For 10 crystals that contain cadmium, the formation energy and band gap were calculated with VASP at the PBEsol level. The results are given in the table. The column for the mean atomic mass is given by the formula and does not depend on the calculations. Calculations of this kind do not establish that every crystal listed can be made. Some of them exist only on paper.

| crystal | formation energy (eV/atom) | band gap (eV) | mean atomic mass (u) |
|---|---|---|---|
| CdHg3TeSeS2 (Amm2) | −0.23 | 0.00 | 123.11 |
| Cd3Pd3Sb2 (Pm) | −0.26 | 0.00 | 112.50 |
| ZrCdAu6S6 (R3) | −0.29 | 0.56 | 112.70 |
| AlCdAuSe4 (R3m) | −0.30 | 0.00 | 93.18 |
| Cd5TeSe3S (Pm) | −0.52 | 0.19 | 95.86 |
| ZnCd3S4 (P-43m) | −0.66 | 1.20 | 66.36 |
| Zn2Be3Cd2S7 (R3m) | −0.78 | 1.73 | 43.36 |
| Zn4Cd3O7 (Imm2) | −1.27 | 0.00 | 50.77 |
| Ba2Ca2CdPd3O8 (P4/mmm) | −1.68 | 0.00 | 57.15 |
| MgTi2CdO6 (R3) | −2.68 | 3.04 | 32.84 |

Of all entries, CdHg3TeSeS2 has the highest formation energy and MgTi2CdO6 the lowest, with −0.23 eV/atom and −2.68 eV/atom respectively. A higher mean atomic mass is, in most cases, accompanied by a higher formation energy. Ba2Ca2CdPd3O8 goes against this: its mean atomic mass is higher than that of Zn2Be3Cd2S7 (57.15 u against 43.36 u), yet its formation energy is lower (−1.68 eV/atom against −0.78 eV/atom).